Using GPAW with r2SCAN, we calculated the distance to the site's neighbours and substitution energy of 7 point defects in crystals that contain tellurium, and the results are collected in the table.

```
crystal,crystal structure,defect,mean distance to neighbours (Å),substitution energy (eV)
Ba2SiTe4,P2_1/m,"La-doped, cell of 28 atoms",3.3868,1.2
MgZnTe2,P-4m2,"As-doped, cell of 32 atoms",2.4931,1.8
LiGaTe2,I-42d,"Cd-doped, cell of 40 atoms",2.8056,1.0
PdPtTe2Se2,Pm,"P-doped, cell of 24 atoms",2.3909,0.5
GaInTe2,I4/mcm,"Pb-doped, cell of 32 atoms",3.5512,0.2
Hg3Te2S,P3m1,"Cd-doped, cell of 24 atoms",2.8010,-0.7
Ge2TeSe,R3m,"Bi-doped, cell of 28 atoms",2.9872,1.0
```

Comparing distance to the site's neighbours with substitution energy across the entries reveals no clear pattern. Values of distance to the site's neighbours range from 2.3909 Å for P-doped PdPtTe2Se2 up to 3.5512 Å for Pb-doped GaInTe2. All defects are neutral. Their energies refer to atoms exchanged with the pure elements.